Table of formation energy, minimum direct gap and volume per atom for crystals of four elements

These are calculated values, not measured ones: formation energy, minimum direct gap and volume per atom for 17 crystals of four elements, computed with PBEsol using VASP 6.6.1.

```
crystal	formation energy (eV/atom)	minimum direct gap (eV)	volume per atom (Å³)
HfWH2O6 (R-3)	-2.051	2.567	8.978
La2AlBO6 (P4/mmm)	-2.956	2.965	9.998
YSc2Ga2N5 (Immm)	-1.160	0.938	11.312
YSc4GaN6 (P2/m)	-1.665	0.191	11.499
LuYAl2O6 (P3m1)	-3.169	3.099	11.603
LiV4BiO12 (P-1)	-2.250	1.509	11.777
Na2NbSbO6 (P4/mmm)	-2.097	1.828	12.156
ZrSiGeN4 (Pm)	-0.815	2.062	12.757
Y2ScAl2N5 (R3m)	-1.385	2.443	14.059
BaSc2ZrO6 (P2_1/c)	-3.277	3.219	15.144
Ti2Pt2SiGe (R3m)	-0.943	1.195	16.931
La4SeS3O4 (Cm)	-2.712	1.692	19.200
Zn4TeSeS2 (Pmm2)	-0.636	1.111	22.039
Ge4SnTe2S3 (R3m)	-0.209	0.288	22.875
Rb2CuAuO2 (C2/m)	-0.902	1.187	25.144
ZrTiPb2Se6 (Cm)	-0.752	0.430	27.488
Al3In2Sb3As2 (Cm)	-0.173	0.413	28.435
```

Of all entries, BaSc2ZrO6 has the largest minimum direct gap (3.219 eV), while the minimum direct gap of YSc4GaN6 is smallest (0.191 eV). There is a tendency for the minimum direct gap to be smaller where the formation energy is higher. The trend breaks for ZrSiGeN4 and YSc4GaN6. Although ZrSiGeN4 has the higher formation energy of the two (-0.815 eV/atom and -1.665 eV/atom), its minimum direct gap is larger, at 2.062 eV against 0.191 eV. Split the table into the 8 crystals that contain oxygen and the others: the mean minimum direct gap is 2.258 eV for the first group and 1.008 eV for the second.